**Crystals of three elements: transverse speed of sound, elastic constant C11 and longitudinal speed of sound**

This table covers 15 crystals of three elements. For each one it gives the transverse speed of sound, elastic constant C11 and longitudinal speed of sound. We calculated these with PBEsol, using VASP 6.6.1.

| crystal | transverse speed of sound (km/s) | C11 (GPa) | longitudinal speed of sound (km/s) |
|---|---|---|---|
| ZrTiC2 (P4/mmm) | 5.41 | 466 | 8.95 |
| AlB2N3 (P3m1) | 7.48 | 564 | 12.62 |
| YAuSn (half-Heusler) | 2.20 | 144 | 4.05 |
| Cd2SeS (P3m1) | 1.74 | 80 | 3.84 |
| TaAl3Rh2 (P4mm) | 2.86 | 243 | 5.57 |
| LiBF4 (P-43m) | 2.52 | 73 | 4.99 |
| CoMoSi (half-Heusler) | 3.49 | 337 | 6.83 |
| Mg3ZnO4 (P4/mmm) | 4.98 | 325 | 8.41 |
| MnPdSb (half-Heusler) | 1.79 | 134 | 4.24 |
| K2AgBr3 (P-3m1) | 1.26 | 30 | 2.87 |
| ZrHfZn (I4mm) | 2.21 | 163 | 4.27 |
| Ca3AsI3 (Pm-3m) | 2.23 | 79 | 3.83 |
| HfRhP (half-Heusler) | 2.44 | 238 | 5.09 |
| MgHfO3 (R32) | 3.25 | 287 | 6.07 |
| SrMgS2 (R-3m) | 3.28 | 106 | 5.77 |

Crystals with a higher transverse speed of sound mostly have a higher longitudinal speed of sound as well. This is a trend, not a strict rule. The trend does not hold for Ca3AsI3 and MnPdSb. Ca3AsI3 has a transverse speed of sound of 2.23 km/s and MnPdSb one of 1.79 km/s. Still, the longitudinal speed of sound of Ca3AsI3 is lower: 3.83 km/s against 4.24 km/s. AlB2N3 has the highest longitudinal speed of sound in the table, at 12.62 km/s. K2AgBr3 has the lowest longitudinal speed of sound, at 2.87 km/s.